Crystals that contain tin: mean nearest-neighbour distance, formation energy and density

Listed below are the mean nearest-neighbour distance, formation energy and density of 13 crystals that contain tin, as calculated with LDA in GPAW. The column for mean atomic mass comes straight from the formula of each crystal, not from the calculations.

```
crystal                mean nearest-neighbour distance (Å)  formation energy (eV/atom)  mean atomic mass (u)  density (g/cm³)
SiSnPbC (Pmm2)                                       2.331                      0.8834                 91.50             7.00
Ge3SnPb4 (Pmm2)                                      2.694                      0.2249                145.67             7.63
Ti4CdSnC2 (P-6m2)                                    2.302                     −0.7284                 55.83             6.57
CdSnO3 (R-3)                                         2.065                     −1.7429                 55.82             7.43
Pt3SnS4 (Pmmm)                                       2.325                     −0.4444                104.02             8.84
SiSn2Pb (R3m)                                        2.649                      0.2097                118.18             6.30
CoCuSnBi (P3m1)                                      2.528                     −0.0013                112.54            10.58
BaSr2Sn3O6 (C2)                                      2.163                     −2.2779                 63.72             6.34
MnNi6Sn (P4/mmm)                                     2.452                     −0.1200                 65.73             9.78
SnSiO4 (C2)                                          1.691                     −2.2680                 35.13             3.40
MgCuSn (half-Heusler)                                2.631                     −0.2286                 68.85             6.12
TiSnPb2O6 (P4mm)                                     2.031                     −2.1649                 67.70             8.85
Ba6SnPbO2 (P4/mmm)                                   2.902                     −1.5607                118.19             6.36
```

On the whole, mean atomic mass follows mean nearest-neighbour distance: where the mean nearest-neighbour distance is larger, the mean atomic mass tends to be higher. Against this tendency, Ti4CdSnC2 has a larger mean nearest-neighbour distance than TiSnPb2O6 (2.302 Å against 2.031 Å) but a lower mean atomic mass (55.83 u against 67.70 u).

Of all entries, Ba6SnPbO2 has the largest mean nearest-neighbour distance (2.902 Å) and SnSiO4 the smallest (1.691 Å). Similar mean nearest-neighbour distance (2.649 Å for SiSn2Pb, 2.631 Å for MgCuSn) goes here with a clearly different mean atomic mass (118.18 u and 68.85 u).